Below are 7 films that contain calcium with their ionisation energy, surface energy and electron affinity. Each value was computed in Quantum ESPRESSO 7.5 at the PBEsol level.

\begin{tabular}{lrrrrr}
\hline
crystal & crystal structure & film & ionisation energy (eV) & surface energy (J/m²) & electron affinity (eV) \\
\hline
CaF2(001) & Pnma & 10.4 Å & 7.76 & 0.53 & 1.2 \\
CaCl2(001) & Pnnm & 10.3 Å & 6.77 & 0.43 & 1.7 \\
CaHgI2F2(11-20) & R-3m & 7.8 Å & 6.27 & 0.04 & 4.0 \\
CaAl2O4(010) & P2\_1/m & 9.4 Å & 5.46 & 1.04 & 1.4 \\
CaMgSi2Ge2(11-20) & R3m & 7.7 Å & 3.99 & 0.92 & 3.9 \\
CaMgSi(010) & Pnma & 6.6 Å & 3.73 & 1.12 & 3.7 \\
CaLiP(10-10) & P-62m & 6.0 Å & 3.08 & 1.11 & 2.3 \\
\hline
\end{tabular}

A higher surface energy usually goes with a lower ionisation energy in this table. Compare CaF2(001) and CaHgI2F2(11-20). CaF2(001) has the higher surface energy, 0.53 J/m² against 0.04 J/m². Its ionisation energy, 7.76 eV, is still higher than the 6.27 eV of CaHgI2F2(11-20). Of all entries, CaF2(001) shows the highest ionisation energy, 7.76 eV. At the other end is CaLiP(10-10), with 3.08 eV.